The following table gathers calculated density of states near the Fermi level and Fermi velocity for 10 crystals of the Cu3Au type. The calculations were performed in FLEUR at the PBEsol level. It should be borne in mind that the mean atomic mass follows from the formula rather than from the calculations.

| crystal | mean atomic mass (u) | DOS within 0.2 eV of the Fermi level (states/eV per atom) | mean Fermi velocity (×10⁵ m/s) |
|---|---|---|---|
| PtRu3 | 124.57 | 1.0 | 6.150 |
| Mg3Bi | 70.47 | 0.4 | 10.320 |
| TaPd3 | 125.05 | 1.6 | 2.118 |
| Cd3Au | 133.55 | 0.3 | 13.221 |
| AuPt3 | 195.55 | 1.0 | 4.040 |
| TaFe3 | 87.12 | 1.1 | 3.388 |
| VZn3 | 61.77 | 0.5 | 3.719 |
| NbRh3 | 100.41 | 0.5 | 5.370 |
| VPt3 | 159.05 | 1.1 | 2.674 |
| Fe3Ge | 60.04 | 0.7 | 2.387 |

In most cases, the crystal with the higher density of states near the Fermi level of a given pair is the one with the lower Fermi velocity. The tendency does not hold for PtRu3 and VZn3. Although the density of states near the Fermi level of PtRu3 is higher (1.0 states/eV per atom as against 0.5 states/eV per atom), its Fermi velocity of 6.150 ×10⁵ m/s is higher than the 3.719 ×10⁵ m/s of VZn3. Of the crystals in the table, Cd3Au has the highest Fermi velocity, at 13.221 ×10⁵ m/s, and TaPd3 the lowest, at 2.118 ×10⁵ m/s.